The table below gives the gap between filled and empty levels, outward shift of the neighbours and defect formation energy of 12 point defects in crystals that contain lead. All values come from PBEsol calculations carried out in the unnamed plane-wave code.

\begin{tabular}{lrrrrr}
\hline
crystal & crystal structure & defect & gap between filled and empty levels (eV) & mean outward shift of neighbours (Å) & defect formation energy (eV) \\
\hline
Pb7TeSeS5 & R3m & Se-on-S antisite (site 3 of 5), cell of 42 atoms & 0.239 & 0.060 & 0.1 \\
HfTiPb2O6 & Pmm2 & Ti-on-Pb antisite, cell of 30 atoms & 0.103 & -0.077 & -1.2 \\
Pb3TeSeS & P3m1 & Se-on-Pb antisite (next to 3 S and 3 Se), cell of 24 atoms & 0.451 & 0.057 & 2.2 \\
SnPb3Se4 & Pmn2\_1 & Se vacancy (site 3 of 3), cell of 31 atoms & 0.000 & -0.066 & 2.2 \\
Pb4TeS3 & Amm2 & Pb vacancy (site 1 of 3), cell of 31 atoms & 0.000 & -0.003 & 2.1 \\
TiSnPb2O6 & P4mm & Pb-on-Sn antisite, cell of 40 atoms & 1.834 & 0.064 & 2.9 \\
Sn3PbO4 & – & Pb vacancy, sheet, cell of 31 atoms & 0.800 & 0.050 & 2.5 \\
SnPbB2O6 & R-3 & Pb-on-Sn antisite, cell of 40 atoms & 2.028 & 0.092 & 2.7 \\
Pb3SeS2 & C2/m & Se-on-S antisite (site 3 of 3), cell of 36 atoms & 0.155 & 0.054 & 0.1 \\
CdPbAs2 & I-42d & As-on-Cd antisite, cell of 32 atoms & 0.000 & -0.098 & 1.1 \\
Sn3PbTe4 & Cmmm & Te-on-Sn antisite (site 1 of 2), cell of 32 atoms & 0.000 & 0.031 & 1.6 \\
SnPbSe2 & Cm & Se vacancy (site 4 of 6), cell of 23 atoms & 0.000 & -0.097 & 2.2 \\
\hline
\end{tabular}

On the whole, the gap between filled and empty levels grows with the outward shift of the neighbours, although the trend admits exceptions. Compare the Te-on-Sn antisite in Sn3PbTe4 with the Ti-on-Pb antisite in HfTiPb2O6. The outward shift of the neighbours of the Te-on-Sn antisite in Sn3PbTe4 is larger (0.031 Å against -0.077 Å), while its gap between filled and empty levels is smaller (0.000 eV against 0.103 eV). The mean gap between filled and empty levels is 1.191 eV among the 4 crystals that contain oxygen and 0.106 eV among the others.

Throughout, the defects are neutral, and the pure elements serve as the reference for the atoms that are exchanged.